### Calculated minimum direct gap, volume per atom and density of crystals that contain boron

For 6 crystals that contain boron, the table gives the minimum direct gap, volume per atom and density obtained from r2SCAN calculations in the unnamed plane-wave code.

```
crystal    structure  minimum direct gap (eV)  volume per atom (Å³)  density (g/cm³)
BAs      zinc blende                      3.4                 13.67              5.2
BP       zinc blende                      3.6                 11.67              3.0
BiB      zinc blende                      0.4                 20.69              8.8
BP          wurtzite                      2.9                 11.67              3.0
BN       zinc blende                      9.6                  5.88              3.5
BN          wurtzite                      9.0                  5.89              3.5
```

The minimum direct gap ranges from 0.4 eV for BiB to 9.6 eV for BN (zinc blende). In general, a larger minimum direct gap goes with a smaller volume per atom in this table. The tendency does not hold for BAs and BP (wurtzite). Of the two, BAs has the larger minimum direct gap (3.4 eV against 2.9 eV), while its volume per atom is larger: 13.67 Å³ against 11.67 Å³. Down one group of the periodic table, the series BN (zinc blende) 9.6 eV, BP (zinc blende) 3.6 eV, BAs 3.4 eV shows a minimum direct gap that decreases at each step.